The 10 point defects in crystals that contain aluminium below are listed with their maximum shift of a host atom and outward shift of the neighbours, computed by SevenNet-l3i5+D3(BJ) in SevenNet.

| crystal | crystal structure | defect | max. shift of a host atom (Å) | mean outward shift of neighbours (Å) |
|---|---|---|---|---|
| AlGaSbP | Cm | Al-on-Ga antisite, −1.5% biaxial strain in the (10-10) plane, cell of 36 atoms | 0.02 | 0.01 |
| AlF3 | R-3c | Al vacancy, cell of 31 atoms | 0.11 | 0.06 |
| LiAlO2 | R-3m | Al vacancy, cell of 63 atoms | 0.13 | 0.13 |
| NbAlPb2O6 | P4/mmm | O vacancy (next to 1 Al and 1 Nb), cell of 29 atoms | 0.18 | 0.13 |
| Al2O3 | R-3c | Al vacancy, cell of 39 atoms | 0.18 | 0.13 |
| AlN | wurtzite | Al vacancy, cell of 35 atoms | 0.22 | 0.19 |
| AlP | zinc blende | P vacancy, cell of 53 atoms | 0.36 | −0.36 |
| Al2InSb2As | P3m1 | Al vacancy (next to 1 As and 3 Sb), cell of 23 atoms | 0.39 | −0.30 |
| Sc3Al2GaN6 | R3 | Sc vacancy, cell of 23 atoms | 0.40 | 0.15 |
| Al5In2AsP6 | R3m | Al vacancy (site 5 of 5), cell of 41 atoms | 2.13 | −0.62 |

The Al vacancy in AlN has the largest outward shift of the neighbours in the table, 0.19 Å. The smallest is that of the Al vacancy in Al5In2AsP6, −0.62 Å. Within this set, the outward shift of the neighbours gives no useful indication of the maximum shift of a host atom. Crystals that contain phosphorus (3 in the table) average −0.32 Å in outward shift of the neighbours, against 0.07 Å for the others.